Here are 7 crystals of space group P6_3mc. We calculated their longitudinal speed of sound and transverse speed of sound with MACE-MPA-0, using MACE.

| crystal | longitudinal speed of sound (km/s) | transverse speed of sound (km/s) |
|---|---|---|
| TaSiC2 | 5.46 | 2.524 |
| La7Co3 | 3.01 | 1.471 |
| MgZn2O3 | 6.35 | 3.047 |
| Zn2CuO3 | 5.47 | 2.269 |
| ZrAlWC | 5.50 | 3.094 |
| TiAlWC | 6.66 | 3.779 |
| WSiC2 | 5.62 | 3.087 |

Put the transverse speed of sound next to the longitudinal speed of sound. Mostly, when one goes up, so does the other. Here's an exception. The transverse speed of sound of ZrAlWC, 3.094 km/s, is higher than the 3.047 km/s of MgZn2O3. Even so, the longitudinal speed of sound of ZrAlWC is lower: 5.50 km/s, where MgZn2O3 has 6.35 km/s. For the longitudinal speed of sound, the two ends are TiAlWC at 6.66 km/s and La7Co3 at 3.01 km/s.